### Crystals of space group Amm2 that contain tungsten compared by transverse speed of sound and Young's modulus

The table below lists the transverse speed of sound and Young's modulus of 11 crystals of space group Amm2 that contain tungsten, all calculated with MACE-MPA-0 in MACE.

```
crystal    transverse speed of sound (km/s)  Young's modulus (GPa)
IrWO5                                  2.62                  146.7
TaWSi2Ge2                              3.53                  322.3
TaReW                                  2.69                  359.0
VWSi3Ge                                4.24                  347.0
WMo5C6                                 4.06                  429.9
PdWMoSi3                               2.85                  202.9
NbWSi2Ge2                              3.86                  320.5
TiWMoSi3                               3.71                  283.8
TiAl4W                                 3.11                  157.7
TaNbW                                  2.07                  171.3
NbWSi3Ge                               4.20                  362.1
```

The highest transverse speed of sound here belongs to VWSi3Ge, at 4.24 km/s. The lowest transverse speed of sound belongs to TaNbW, at 2.07 km/s. As a rule, a higher transverse speed of sound goes along with a higher Young's modulus in this table, though it doesn't hold for every pair. A case that breaks the pattern is TiWMoSi3. Its transverse speed of sound is higher than that of TaReW (3.71 km/s vs. 2.69 km/s), and still its Young's modulus is lower, 283.8 GPa against 359.0 GPa for TaReW.